**Point defects in crystals that contain iron, calculated distance to the site's neighbours and maximum atomic spin moment**

Below are distance to the site's neighbours and maximum atomic spin moment of 8 point defects in crystals that contain iron. All values come from PBEsol calculations in the unnamed plane-wave code.

| crystal | crystal structure | defect | mean distance to neighbours (Å) | max. spin moment of an atom (μB) |
|---|---|---|---|---|
| GaFe3 | Cu3Au type | Ge-doped, cell of 32 atoms | 2.5431 | 2.35 |
| MnFeNi6 | Fm-3m | Zn-doped, cell of 32 atoms | 2.5055 | 3.08 |
| Fe8CoNi7 | P2/m | 7.14% Cu | 2.4900 | 2.55 |
| FeNi | C2 | 8.33% Co | 2.4708 | 2.58 |
| FeCo2Si | Heusler | Zn-doped, cell of 32 atoms | 2.4669 | 2.71 |
| LiLa2FeO6 | R-3 | Sc-doped, cell of 40 atoms | 2.4545 | 2.21 |
| LaFeO3 | Pnma | S-doped, cell of 40 atoms | 2.1600 | 3.10 |
| Fe2B | I4/mcm | C-doped, cell of 24 atoms | 2.1161 | 1.71 |

Across these crystals, the maximum atomic spin moment gives no clear indication of the distance to the site's neighbours. The largest distance to the site's neighbours is found for Ge-doped GaFe3 and the smallest distance to the site's neighbours for C-doped Fe2B, at 2.5431 Å and 2.1161 Å. The 3 crystals that contain nickel have a mean distance to the site's neighbours of 2.4888 Å, the others one of 2.3481 Å.